# Worked example: the shear modulus and elastic constant C44 of elemental crystals

In this example we consider 8 elemental crystals. For each of them the shear modulus and elastic constant C44 were calculated at the PBE+rVV10L level using VASP, and the results are collected in the following table.

| crystal | shear modulus (GPa) | C44 (GPa) |
|---|---|---|
| Sn (fcc) | 5.76 | 17 |
| Se (P3_221) | 13.98 | 28 |
| Au (fcc) | 21.05 | 31 |
| Te (P3_221) | 19.70 | 39 |
| Ni (fcc) | 97.98 | 136 |
| Co (fcc) | 106.67 | 150 |
| Fe (fcc) | 147.11 | 192 |
| Rh (fcc) | 161.36 | 196 |

Of the crystals in the table, Rh has the highest elastic constant C44, 196 GPa, and Sn has the lowest, 17 GPa. In most cases, a crystal whose elastic constant C44 is higher also has a shear modulus that is higher. The trend does not hold for Te and Au. Although the elastic constant C44 of Te is higher (39 GPa compared with 31 GPa), its shear modulus of 19.70 GPa is lower than the 21.05 GPa of Au.